## Shear modulus and elastic constant C12 across crystals with the rock-salt structure

This table covers 11 crystals with the rock-salt structure. Its columns give the shear modulus and elastic constant C12, computed with PBE using VASP.

```
crystal	shear modulus (GPa)	C12 (GPa)
EuSe	32	9
LaSb	29	15
LaAs	40	23
CrTe	30	25
NdSe	27	27
ZrSi	46	37
EuO	64	47
TbN	112	68
YN	121	82
CoH	113	140
WC	167	182
```

In the table, WC has the highest elastic constant C12. That value is 182 GPa. At the other end sits EuSe, with 9 GPa. Now compare the elastic constant C12 with the shear modulus. Crystals whose elastic constant C12 is higher mostly have a higher shear modulus too. This is a tendency, not a strict rule. Not every pair follows this. For NdSe, the elastic constant C12 is 27 GPa, above the 9 GPa of EuSe. But the shear modulus of NdSe is 27 GPa, which is lower than the 32 GPa of EuSe.